We calculated the distance to the site's neighbours and density of states near the Fermi level of 13 point defects in crystals that contain cobalt with PBEsol in GPAW, and the table summarizes the results.

| crystal | crystal structure | defect | mean distance to neighbours (Å) | DOS within 0.4 eV of the Fermi level (states/eV per atom) |
|---|---|---|---|---|
| CoNiSi4 | R-3m | 25% Ge | 2.364 | 0.223 |
| CoSi2 | R-3m | Pd-doped, −1% biaxial strain in the (111) plane, cell of 24 atoms | 2.430 | 0.316 |
| Co2NiSi6 | P-3m1 | 16.7% In | 2.574 | 0.329 |
| Al4Co3Ir | P4/mmm | 16.7% Mn | 2.465 | 0.513 |
| Ti4Co7Ge6 | Im-3m | Fe-doped, cell of 34 atoms | 2.365 | 0.571 |
| Al5Co2Ni2Ir | R3m | 20% Sn | 2.590 | 0.572 |
| FeCoB2 | Amm2 | 16.7% Ni, +2% biaxial strain in the (100) plane | 2.149 | 0.647 |
| Fe6CoPt | P4/mmm | 16.7% Mn | 2.539 | 1.014 |
| FeCo2 | P-3m1 | 25% Pt | 2.536 | 1.095 |
| TiTa2Co9 | P3m1 | 11.1% Ru | 2.386 | 1.303 |
| Nb2Co7Mo4 | R3m | 25% Fe | 2.556 | 1.304 |
| NbCo4Mo | F-43m | 25% Fe | 2.329 | 1.420 |
| NbCo2 | cubic Laves | Mo-doped, cell of 24 atoms | 2.762 | 1.552 |

Knowing the density of states near the Fermi level of a crystal in this table tells you little about its distance to the site's neighbours. If we separate out the 3 crystals that contain niobium, their mean density of states near the Fermi level comes to 1.425 states/eV per atom, against 0.658 states/eV per atom for the rest.